The table gives calculated density, volume per atom and formation energy for 8 crystals that contain aluminium. The calculations were done in the unnamed code at the HSE06 level. The mean atomic mass in the table is not a calculated result, since it follows directly from the formula.

```
crystal         structure  mean atomic mass (u)  density (g/cm³)  volume per atom (Å³)  formation energy (eV/atom)
Al5GaIn2Sb4As4         P1                  76.3            4.526                  28.0                     -0.1908
Al3NiAg2           P4/mmm                  59.2            6.637                  14.8                     -0.2475
Al7Ir                Cmmm                  47.6            5.226                  15.1                     -0.2676
AlWSeS3              Amm2                  64.3            5.409                  19.7                     -0.4963
AlGa3As3P            Pmm2                  61.5            4.581                  22.3                     -0.5165
GaAlAs2             I-42d                  61.6            4.460                  22.9                     -0.5436
AlGaIn2Se4          I-42m                  80.3            5.085                  26.2                     -0.6725
Al4Ni3Pt             Cmmm                  59.9            8.003                  12.4                     -0.8184
```

Comparing the formation energy with the volume per atom does not show a clear pattern for these crystals.